### The minimum direct gap and mean nearest-neighbour distance of films with (100) faces that contain arsenic

Calculations with PBE in GPAW 26.7.0 give the minimum direct gap and mean nearest-neighbour distance for each of the 9 films with (100) faces that contain arsenic in the table.

| crystal | crystal structure | film | minimum direct gap (eV) | mean nearest-neighbour distance (Å) |
|---|---|---|---|---|
| Al3AsP2(100) | I-4m2 | 7.9 Å | 1.69 | 2.3723 |
| GaB2As3(100) | Imm2 | 3.6 Å | 1.56 | 2.0823 |
| In2AsN(100) | Pmn2_1 | 3.9 Å | 1.52 | 2.2032 |
| AlGa4As5(100) | I-4 | 13.6 Å | 1.02 | 2.5112 |
| Ga5Sb2As3(100) | C2 | 14.1 Å | 0.85 | 2.5573 |
| Ga2AsP(100) | Pmn2_1 | 5.9 Å | 0.47 | 2.4103 |
| Ga5Sb4As(100) | Imm2 | 6.5 Å | 0.40 | 2.6085 |
| GaInSbAs(100) | Pmm2 | 6.6 Å | 0.36 | 2.6448 |
| K2PdAs2(100) | Cmcm | 13.2 Å | 0.25 | 2.8024 |

The minimum direct gap ranges from 0.25 eV for K2PdAs2(100) to 1.69 eV for Al3AsP2(100). On the whole, the minimum direct gap and the mean nearest-neighbour distance move in opposite directions: where the minimum direct gap is larger, the mean nearest-neighbour distance is mostly smaller. The trend does not hold for Al3AsP2(100) and GaB2As3(100). Although Al3AsP2(100) has the larger minimum direct gap, 1.69 eV compared with 1.56 eV, its mean nearest-neighbour distance of 2.3723 Å is larger than that of GaB2As3(100), 2.0823 Å. The 3 crystals that contain antimony have a mean minimum direct gap of 0.54 eV. For the others, the mean is 1.08 eV.